For 8 films with (111) faces, the mean nearest-neighbour distance, work function and surface energy below were calculated with LDA in GPAW.

```json
[
  {"crystal": "Te(111)", "crystal structure": "Pm-3m", "film": "14.5 Å", "mean nearest-neighbour distance (Å)": 3.034, "work function (eV)": 4.9, "surface energy (J/m²)": 0.495},
  {"crystal": "Li3Sb(111)", "crystal structure": "Cu3Au type", "film": "11.8 Å", "mean nearest-neighbour distance (Å)": 2.847, "work function (eV)": 4.1, "surface energy (J/m²)": 0.494},
  {"crystal": "Al(111)", "crystal structure": "fcc", "film": "4.7 Å", "mean nearest-neighbour distance (Å)": 2.818, "work function (eV)": 4.3, "surface energy (J/m²)": 0.966},
  {"crystal": "LiCd(111)", "crystal structure": "Fd-3m", "film": "11.2 Å", "mean nearest-neighbour distance (Å)": 2.737, "work function (eV)": 3.2, "surface energy (J/m²)": 0.744},
  {"crystal": "MnPt3(111)", "crystal structure": "Cu3Au type", "film": "4.4 Å", "mean nearest-neighbour distance (Å)": 2.666, "work function (eV)": 5.6, "surface energy (J/m²)": 2.169},
  {"crystal": "Al2Au(111)", "crystal structure": "antifluorite", "film": "10.4 Å", "mean nearest-neighbour distance (Å)": 2.557, "work function (eV)": 4.4, "surface energy (J/m²)": 1.298},
  {"crystal": "Al3Co(111)", "crystal structure": "Cu3Au type", "film": "6.5 Å", "mean nearest-neighbour distance (Å)": 2.552, "work function (eV)": 4.5, "surface energy (J/m²)": 1.065},
  {"crystal": "CoSi2(111)", "crystal structure": "fluorite", "film": "6.1 Å", "mean nearest-neighbour distance (Å)": 2.264, "work function (eV)": 5.3, "surface energy (J/m²)": 1.735}
]
```

The work function tends to be larger where the surface energy is higher. Al(111) runs against this: its surface energy is higher than that of Te(111) (0.966 J/m² against 0.495 J/m²), but its work function is smaller (4.3 eV against 4.9 eV). The work function is largest for MnPt3(111) (5.6 eV) and smallest for LiCd(111) (3.2 eV).